Maximum atomic spin moment and gap between filled and empty levels for point defects in crystals that contain silicon

The table lists 13 point defects in crystals that contain silicon with their maximum atomic spin moment and gap between filled and empty levels, calculated with r2SCAN in GPAW.

```
crystal     crystal structure                                      defect  max. spin moment of an atom (μB)  gap between filled and empty levels (eV)
HfSiC2                   P3m1                   N-doped, cell of 32 atoms                               0.1                                      0.00
K6Si2O7                P2_1/c   K vacancy (site 2 of 3), cell of 29 atoms                               0.1                                      0.00
MgSiO3                    R3c                Mg vacancy, cell of 39 atoms                               0.2                                      0.04
Si2GeN4                   R3m                   C-doped, cell of 28 atoms                               0.2                                      0.00
HfTi2Si3C6               P31m                                     5.56% B                               0.2                                      0.71
SiCO4                  I4_1md                  As-doped, cell of 24 atoms                               0.2                                      0.04
Si3Ge3N8                   R3                   C-doped, cell of 28 atoms                               0.2                                      1.61
Hf3Si3N8                   C2   N vacancy (site 3 of 4), cell of 27 atoms                               0.3                                      0.41
Si5SnC6                  P3m1           Si interstitial, cell of 49 atoms                               0.3                                      0.05
Al2SiO5                   P-1  Al vacancy (site 4 of 4), cell of 31 atoms                               0.4                                      0.23
ZnSiO3                    R-3                  Ag-doped, cell of 40 atoms                               0.5                                      0.00
MgSiP2O8                 Amm2   P vacancy (site 2 of 2), cell of 23 atoms                               0.5                                      0.64
Si                    diamond                  Co-doped, cell of 32 atoms                               0.9                                      0.00
```

Averaged over the 3 crystals that contain nitrogen, the gap between filled and empty levels is 0.67 eV. Over the remaining crystals it is 0.17 eV. In this set, the gap between filled and empty levels and the maximum atomic spin moment appear unrelated.